# Lead-doped crystals and their change in volume per atom, substitution energy and distance to the site's neighbours

The table below lists 14 lead-doped crystals with their change in volume per atom, substitution energy and distance to the site's neighbours. All values were calculated with r2SCAN+rVV10 in the unnamed code.

| crystal | crystal structure | defect | change in volume (%) | substitution energy (eV) | mean distance to neighbours (Å) |
|---|---|---|---|---|---|
| LaYAl2O6 | R32 | Pb-doped, cell of 40 atoms | 5.9 | 9.41 | 2.213 |
| ScTaO4 | P2/c | Pb-doped, cell of 24 atoms | 3.5 | 8.16 | 2.281 |
| ScInO3 | R3c | Pb-doped, cell of 40 atoms | 1.2 | 2.67 | 2.339 |
| InCuO2 | R-3m | Pb-doped, cell of 28 atoms | 3.0 | 2.51 | 2.366 |
| Zr2NbMoN4 | Pmm2 | Pb-doped, cell of 32 atoms | 2.8 | 4.33 | 2.480 |
| CaP | P-62m | Pb-doped, cell of 36 atoms | 2.4 | 2.61 | 2.586 |
| In3AgP2Se2 | P-4m2 | Pb-doped, cell of 32 atoms | 1.4 | 1.64 | 2.700 |
| ZnS | P6_3mc | Pb-doped, cell of 32 atoms | 3.8 | 2.32 | 2.714 |
| SrCuAs | P6_3/mmc | Pb-doped, cell of 24 atoms | 4.8 | 1.83 | 2.772 |
| BaSrTi2O6 | P4mm | Pb-doped, cell of 40 atoms | 0.5 | 4.68 | 2.793 |
| Cd2Sn2Sb3P | C2 | Pb-doped, cell of 32 atoms | 0.7 | 0.48 | 2.829 |
| Ti3Ga | P6_3/mmc | Pb-doped, cell of 24 atoms | 2.4 | 1.08 | 2.904 |
| Nb3Sn | Pm-3n | Pb-doped, cell of 32 atoms | 0.3 | 1.01 | 2.986 |
| Sb2Te2Se | R-3m | Pb-doped, cell of 35 atoms | 0.0 | -0.36 | 3.110 |

- The highest substitution energy in the table belongs to Pb-doped LaYAl2O6 (9.41 eV). The lowest substitution energy belongs to Pb-doped Sb2Te2Se (-0.36 eV).
- If you compare pairs of crystals, the one with the higher substitution energy mostly has the smaller distance to the site's neighbours.
- Compare Pb-doped BaSrTi2O6 with Pb-doped InCuO2: Pb-doped BaSrTi2O6 has a higher substitution energy (4.68 eV versus 2.51 eV), and still its distance to the site's neighbours of 2.793 Å is larger than the 2.366 Å of Pb-doped InCuO2.
- The mean substitution energy is 5.49 eV for the 5 crystals that contain oxygen and 1.66 eV for all others.

These are neutral defects. Atoms removed or added are exchanged with the pure elements, and the energies refer to that.